**Band gaps across crystals of space group P-43m**

The table lists the band gaps of 17 crystals of space group P-43m, calculated with HSE06@PBE in GPAW. Crystal structures come from a prior relaxation with PBEsol. Mean atomic mass comes from the formula, not from the calculations.

\begin{tabular}{lrr}
\hline
crystal & mean atomic mass (u) & band gap (eV) \\
\hline
B4AsN3 & 20 & 1.59 \\
ZnCd3S4 & 66 & 2.32 \\
Al4SbAs3 & 57 & 1.34 \\
NaAg3I4 & 107 & 2.90 \\
ZrSn3C4 & 62 & 2.70 \\
Al4As3P & 45 & 2.01 \\
Li4Mg3ZnAs4 & 39 & 1.89 \\
Na3LiI4 & 73 & 4.80 \\
Ca4Cl5F3 & 33 & 6.59 \\
Li4Zn4Sb3P & 57 & 1.06 \\
GaB3As4 & 50 & 1.12 \\
K4SnTe4 & 87 & 1.52 \\
Ga3InN4 & 48 & 2.13 \\
LiAlF4 & 18 & 9.38 \\
Al4Sb3As & 69 & 1.35 \\
B4Sb3P & 55 & 1.33 \\
Na5Li3Te4 & 54 & 3.14 \\
\hline
\end{tabular}

The band gap ranges from 1.06 eV for Li4Zn4Sb3P to 9.38 eV for LiAlF4. Across these entries, band gap and mean atomic mass vary without a clear connection. Averaged over the 4 crystals that contain antimony, the band gap is 1.27 eV. The remaining crystals average 3.24 eV.